The table below lists density of states near the Fermi level, outward shift of the neighbours and maximum shift of a host atom for 18 point defects in crystals that contain molybdenum. All values were calculated with rev-vdW-DF2 in VASP.

| crystal | crystal structure | defect | DOS within 0.4 eV of the Fermi level (states/eV per atom) | mean outward shift of neighbours (Å) | max. shift of a host atom (Å) |
|---|---|---|---|---|---|
| NbWMo2Se8 | P-6m2 | W-on-Mo antisite, cell of 36 atoms | 0.3 | 0.00 | 0.004 |
| TaMoTe4 | P-6m2 | Mo-on-Te antisite (next to 3 Mo), cell of 24 atoms | 0.6 | -0.17 | 0.171 |
| TiMoSeS3 | P3m1 | Mo-on-Se antisite (next to 3 Mo), cell of 36 atoms | 0.5 | -0.23 | 0.325 |
| TiMo3Se4S4 | Pmm2 | Se vacancy (next to 1 Mo and 2 Ti), cell of 23 atoms | 0.2 | 0.18 | 0.331 |
| NbMoSe2S2 | P-6m2 | S-on-Mo antisite, cell of 24 atoms | 0.6 | 0.07 | 0.127 |
| TiMoTe2Se2 | P3m1 | Te-on-Ti antisite, cell of 24 atoms | 0.4 | 0.25 | 0.365 |
| VMoTe4 | P-6m2 | V-on-Te antisite (next to 3 Mo), cell of 24 atoms | 0.5 | -0.11 | 0.116 |
| TiMoS4 | P-6m2 | S vacancy (next to 3 Mo), cell of 23 atoms | 0.3 | -0.02 | 0.084 |
| HfMoTeSe3 | P3m1 | Te-on-Mo antisite, cell of 24 atoms | 0.6 | 0.18 | 0.243 |
| NbMoTe2Se2 | P-6m2 | Mo-on-Te antisite, cell of 24 atoms | 0.6 | -0.18 | 0.187 |
| ZrMoTe2Se2 | Pm | Se-on-Te antisite (3-fold site), cell of 24 atoms | 0.5 | -0.02 | 0.151 |
| TaMoTeSe3 | P3m1 | Mo-on-Se antisite (site 2 of 3), cell of 24 atoms | 0.3 | -0.20 | 0.206 |
| TaW2MoSe8 | Pmm2 | W-on-Se antisite (site 1 of 4), cell of 24 atoms | 0.1 | -0.06 | 0.104 |
| NbW2MoS8 | Pmm2 | S-on-W antisite (site 1 of 2), cell of 24 atoms | 0.4 | 0.05 | 0.072 |
| TiMoTe4 | P-6m2 | Ti vacancy, cell of 23 atoms | 0.4 | 0.02 | 0.033 |
| VMoS4 | P-6m2 | V vacancy, cell of 23 atoms | 0.3 | 0.11 | 0.592 |
| NbMoSe3S | P3m1 | Mo-on-Se antisite (site 3 of 3), cell of 24 atoms | 0.3 | 0.00 | 0.296 |
| TiMoTe2S2 | P3m1 | Ti-on-Mo antisite, cell of 24 atoms | 0.7 | -0.01 | 0.093 |

The outward shift of the neighbours ranges from -0.23 Å for the Mo-on-Se antisite in TiMoSeS3 to 0.25 Å for the Te-on-Ti antisite in TiMoTe2Se2. In this set, the maximum shift of a host atom doesn't follow the outward shift of the neighbours in any clear direction. The mean outward shift of the neighbours is -0.14 Å for the 3 crystals that contain tantalum. It is 0.02 Å for all others.